# Table of formation energy and volume per atom for crystals of four elements

This table holds 11 crystals of four elements. For each one it gives the formation energy and volume per atom, as calculated with HSE06 in the unnamed code.

| crystal | structure | formation energy (eV/atom) | volume per atom (Å³) |
|---|---|---|---|
| In2AgBiSe2 | I-4m2 | -0.3288 | 31.509 |
| Ba3Zr2PbO9 | P-3m1 | -2.8473 | 14.963 |
| Cd4HgTe4Se | Imm2 | -0.5484 | 34.055 |
| AlIn5As3N3 | P3m1 | 0.0298 | 20.474 |
| Zn4CdTeSe4 | Imm2 | -0.7832 | 25.358 |
| Zn3Si2GeP6 | C2 | -0.3096 | 19.374 |
| TiTaSi3Ge | C2 | -0.4949 | 14.550 |
| GaIn2SbAs2 | P3m1 | -0.2671 | 28.803 |
| Sr2ZnBiP | P2_1/m | -0.9367 | 31.322 |
| ZrVW2N2 | Amm2 | -0.5178 | 12.523 |
| VMoSi2Ge2 | Aem2 | -0.2994 | 13.700 |

The volume per atom ranges from 12.523 Å³ for ZrVW2N2 to 34.055 Å³ for Cd4HgTe4Se. In this table, the formation energy and the volume per atom show no clear relation. Group the crystals that contain selenium. There are 3 of them, with a mean volume per atom of 30.307 Å³. The others average 19.464 Å³.